# Electron affinity, ionisation energy and band gap in a set of films with (001) faces

This table gathers calculated electron affinity, ionisation energy and band gap for 11 films with (001) faces. The calculations were done in the unnamed plane-wave code with r2SCAN. Before these calculations, the structures were relaxed with a different method, PBE.

| crystal | crystal structure | film | electron affinity (eV) | ionisation energy (eV) | band gap (eV) |
|---|---|---|---|---|---|
| YTaO4(001) | P2_1 | 5.4 Å | 0.807 | 3.7 | 2.884 |
| Mg2ZnO3(001) | Immm | 18.2 Å | 2.547 | 4.6 | 2.023 |
| Pb3Se2S(001) | Immm | 19.6 Å | 4.098 | 4.7 | 0.567 |
| CdAs(001) | Pbca | 12.3 Å | 4.024 | 4.7 | 0.659 |
| KSbSe2(001) | P2/c | 12.5 Å | 3.643 | 5.0 | 1.400 |
| PdTe2(001) | Pa-3 | 6.8 Å | 4.787 | 5.1 | 0.267 |
| K2Au2GeSe4(001) | Fddd | 11.8 Å | 3.306 | 5.2 | 1.858 |
| SrMgO2(001) | Pnma | 17.1 Å | 2.485 | 5.8 | 3.298 |
| GaInO3(001) | C2/m | 17.9 Å | 5.833 | 6.7 | 0.911 |
| MgGeO3(001) | C2/m | 5.7 Å | 4.662 | 6.9 | 2.256 |
| HfO2(001) | P2_1/c | 7.9 Å | 2.731 | 7.5 | 4.750 |

On the whole, the band gap goes down as the electron affinity goes up: where the electron affinity is larger, the band gap tends to be smaller. MgGeO3(001) and KSbSe2(001) go against this. Although MgGeO3(001) has the larger electron affinity of the two, 4.662 eV against 3.643 eV, its band gap is larger, 2.256 eV against 1.400 eV. A similar exception appears for GaInO3(001) and Pb3Se2S(001). Here the electron affinity of GaInO3(001) is larger, 5.833 eV against 4.098 eV for Pb3Se2S(001), but the band gap of GaInO3(001) is larger: 0.911 eV compared with 0.567 eV.